Crystals that contain niobium: static permittivity, effective hole mass, refractive index and longitudinal speed of sound

The table below lists 6 crystals that contain niobium with their static permittivity, effective hole mass, refractive index and longitudinal speed of sound, all calculated with PBE in VASP 6.6.1.

```
crystal           static relative permittivity  hole mass (mₑ)  long-wavelength refractive index  longitudinal speed of sound (km/s)
Li2TaNbO6 (Amm2)                          9.90             3.3                             1.816                                 4.7
Y2TaNbO8 (C2)                            21.44             1.8                             2.168                                 6.0
NbAg3S4 (P-43m)                           5.25             0.8                             2.209                                 3.1
TaNbB2O8 (I-4m2)                         16.59             1.9                             2.359                                 8.5
NbBiO4 (P2/c)                            62.94             0.9                             2.610                                 4.8
NbCu3Se3S (R3m)                           7.29             0.6                             2.647                                 3.6
```

- On the whole, the static permittivity goes up with the longitudinal speed of sound: where the longitudinal speed of sound is higher, the static permittivity is mostly higher too.
- One exception is TaNbB2O8 compared with NbBiO4: TaNbB2O8 has the higher longitudinal speed of sound of the two (8.5 km/s against 4.8 km/s), yet its static permittivity is lower (16.59 against 62.94).
- The mean longitudinal speed of sound is 6.4 km/s for the group of 3 crystals that contain tantalum, against 3.8 km/s outside that group.